**Crystals of space group P-4m2 and their calculated volume per atom and bulk modulus**

This table holds calculated values of the volume per atom and bulk modulus for 13 crystals of space group P-4m2, obtained with SevenNet-l3i5 in SevenNet.

```
crystal      volume per atom (Å³)  bulk modulus (GPa)
Nb6InSn                      19.0                 157
AlBP2                        14.9                 139
Lu2O3                        14.7                 127
Sc2MnFeSi2                   16.0                 115
Si2GeC                       15.5                 108
Y2NiPtSb2                    22.9                  96
GaInP2                       23.5                  63
Zn3Sn2PbP6                   23.9                  59
Zn2TeSe                      26.5                  52
CdSnAs2                      29.6                  48
Li3Mg2In2Ni                  17.5                  41
GaInBi2                      36.5                  38
Cd2TeSe                      33.1                  37
```

The bulk modulus ranges from 37 GPa for Cd2TeSe to 157 GPa for Nb6InSn. The bulk modulus and the volume per atom largely run against each other: a higher bulk modulus usually comes with a smaller volume per atom. Compared with Si2GeC, Nb6InSn has a higher bulk modulus, 157 GPa against 108 GPa, but a volume per atom that is larger, 19.0 Å³ against 15.5 Å³. GaInP2 and Li3Mg2In2Ni form a further exception: GaInP2 has the higher bulk modulus (63 GPa against 41 GPa), yet its volume per atom of 23.5 Å³ is larger than the 17.5 Å³ of Li3Mg2In2Ni.